The density and band gap given below for 7 crystals of space group P4/nmm were obtained from WC calculations performed with SIESTA.

```
crystal    density (g/cm³)  band gap (eV)
LaPt2Si2              10.7          0.000
LaZn2SnAs              7.1          0.000
LaFeAsO                7.0          0.000
LaIO                   6.1          3.194
BaCdPF                 5.8          1.085
SrCdPF                 5.3          1.376
CaCdPF                 4.7          1.334
```

The values CaCdPF 1.334 eV, SrCdPF 1.376 eV, BaCdPF 1.085 eV show that the band gap changes non-monotonically as the varying element descends its group. As a rule, though not in every case, the band gap is smaller for crystals whose density is higher. LaIO and CaCdPF provide a counterexample. The density of LaIO is higher (6.1 g/cm³ against 4.7 g/cm³), but the band gap of LaIO is larger (3.194 eV against 1.334 eV).